**Mean nearest-neighbour distance, band gap and electron affinity calculated for films that contain oxygen**

Using VASP with r2SCAN, we computed the mean nearest-neighbour distance, band gap and electron affinity of 10 films that contain oxygen. The results are listed in the table.

| crystal | crystal structure | film | mean nearest-neighbour distance (Å) | band gap (eV) | electron affinity (eV) |
|---|---|---|---|---|---|
| CuBiSeO(100) | P4/nmm | 7.8 Å | 2.2662 | 0.717 | 3.6 |
| Sr2MgWO6(100) | I4/m | 11.0 Å | 2.0069 | 2.166 | 3.4 |
| NaNiO2(100) | C2/m | 7.5 Å | 1.9704 | 0.227 | 5.6 |
| ZrHfO4(010) | Pc | 5.0 Å | 2.0013 | 3.930 | 3.6 |
| SrZrO3(001) | Pnma | 8.6 Å | 2.1226 | 4.036 | 2.0 |
| HfGeO4(100) | Cmmm | 9.7 Å | 1.8988 | 1.250 | 6.8 |
| ZnO(110) | rock salt | 12.1 Å | 2.0659 | 0.520 | 4.8 |
| YVO4(001) | I4_1/a | 8.3 Å | 1.8164 | 3.083 | 4.5 |
| PbO2(001) | rutile | 3.4 Å | 2.0808 | 1.513 | 6.7 |
| ScInO3(0001) | R-3 | 9.6 Å | 2.0646 | 3.468 | 3.1 |

Crystals with a larger band gap tended to have a smaller electron affinity. This did not hold for HfGeO4(100) and NaNiO2(100). The band gap of HfGeO4(100) was larger, 1.250 eV against 0.227 eV, yet its electron affinity was larger, 6.8 eV against 5.6 eV. HfGeO4(100) had the largest electron affinity of all the crystals, 6.8 eV, whereas the electron affinity of SrZrO3(001) was the smallest, 2.0 eV.